**Crystals of space group Cm that contain sulfur: volume per atom and band gap**

Scope: 11 crystals of space group Cm that contain sulfur. Quantities: volume per atom and band gap. All were calculated with PBE in VASP 6.6.1. Band gaps from PBE are usually smaller than measured ones. With PBE, volumes are usually a little larger than measured. This makes the densities a little too low.

\begin{tabular}{lrr}
\hline
crystal & volume per atom (Å³) & band gap (eV) \\
\hline
Hf5SN5O & 13.135 & 0.00 \\
Zn2Cd3HgS6 & 24.156 & 0.88 \\
ZnCdHg2S4 & 24.907 & 0.31 \\
VGaSb4S10 & 25.664 & 0.44 \\
RbNaAu6S4 & 27.439 & 1.06 \\
Mg2TeS & 28.204 & 1.89 \\
Ge2As2Te4S & 28.960 & 0.15 \\
Ge2Sb2Te4S & 30.942 & 0.00 \\
Hg2TeS & 31.742 & 0.00 \\
Ge2Bi2Te4S & 32.294 & 0.26 \\
Cd7Te4Se2S & 32.735 & 0.36 \\
\hline
\end{tabular}

The volume per atom does not follow the band gap in any clear way in this set. Ge2As2Te4S 0.15 eV, Ge2Sb2Te4S 0.00 eV, Ge2Bi2Te4S 0.26 eV: one element steps down its group, but the band gap is not monotonic.